Computed longitudinal speed of sound, Poisson's ratio and transverse speed of sound for crystals of space group R-3m

For 7 crystals of space group R-3m we calculated the longitudinal speed of sound, Poisson's ratio and transverse speed of sound with PBEsol, using the unnamed code. The results are collected in the table below.

| crystal | longitudinal speed of sound (km/s) | Poisson's ratio | transverse speed of sound (km/s) |
|---|---|---|---|
| AlCu | 5.7 | 0.33 | 2.8 |
| Hf2Al3Ir | 5.3 | 0.24 | 3.1 |
| ThPb | 3.0 | 0.29 | 1.6 |
| Nb2Co3Mo | 6.5 | 0.31 | 3.4 |
| Ti2GaC | 7.1 | 0.22 | 4.3 |
| CaHgO2 | 3.9 | 0.39 | 1.7 |
| LiTiO2 | 8.0 | 0.24 | 4.7 |

LiTiO2 shows the highest longitudinal speed of sound (8.0 km/s) and ThPb the lowest (3.0 km/s). In general, the longitudinal speed of sound tends to be higher where the transverse speed of sound is higher. Hf2Al3Ir and AlCu depart from this pattern: with 3.1 km/s against 2.8 km/s, Hf2Al3Ir has the higher transverse speed of sound, yet its longitudinal speed of sound of 5.3 km/s is lower than the 5.7 km/s found for AlCu.